Computed values of band gaps for crystals of space group R3m

This table holds calculated band gaps for 10 crystals of space group R3m. I ran the calculations in FLEUR MaX-R8.1 at the LDA (VWN) level. The structures used here were relaxed beforehand with PBE+D3(BJ). No calculation was needed for the mean atomic mass, since the formula fixes it.

```
crystal    mean atomic mass (u)  band gap (eV)
LuAgPF                    83.20            0.3
TaTeS                    113.54            0.0
LaYGeI2                  110.85            0.2
Bi2TeSeS                 131.32            0.7
ZrTiPTe2                  85.05            0.0
NbReSe2S2                 83.53            0.0
Mg2AsI                    62.61            0.6
InTlS3                    83.08            0.0
LiInPCl                   47.05            0.9
GaInTeSe                  97.78            0.2
```

Knowing the band gap of a crystal in this table tells little about its mean atomic mass.